For 9 crystals that contain silicon, the minimum direct gaps were calculated with PBE, using CP2K, and are collected in the following table. The crystal structures had been relaxed with PBEsol before these calculations were made. The mean atomic mass in the table was not calculated but follows from the formula of each crystal.

| crystal | structure | minimum direct gap (eV) | mean atomic mass (u) |
|---|---|---|---|
| HfSi2GePb2N8 | Cm | 0.1 | 59.55 |
| Si4Ge5Sn | I-4m2 | 0.2 | 59.42 |
| SiGe5P8 | Cc | 0.3 | 45.64 |
| Si7Sn5 | Cm | 0.4 | 65.85 |
| SiGe | R-3m | 0.5 | 50.36 |
| SiGe | P3m1 | 0.8 | 50.36 |
| Si5SnC6 | Pm | 1.3 | 27.60 |
| Cd2MoSiO7 | Cm | 2.5 | 41.90 |
| Zr2HfSiO8 | C222 | 3.6 | 43.08 |

A tendency can be seen for the mean atomic mass to be lower where the minimum direct gap is larger. This does not hold for Si7Sn5 and Si4Ge5Sn. The minimum direct gap of Si7Sn5 is larger (0.4 eV against 0.2 eV), but its mean atomic mass is higher, at 65.85 u against 59.42 u.

Zr2HfSiO8 and Si5SnC6 also depart from the tendency. Of the two, the larger minimum direct gap belongs to Zr2HfSiO8 (3.6 eV versus 1.3 eV), whereas the mean atomic mass of Zr2HfSiO8, 43.08 u, is higher than the 27.60 u of Si5SnC6. The largest minimum direct gap in the table is found for Zr2HfSiO8 (3.6 eV), and the smallest for HfSi2GePb2N8 (0.1 eV). A mean minimum direct gap of 0.4 eV is found for the 5 crystals that contain germanium, compared with 1.9 eV for the rest.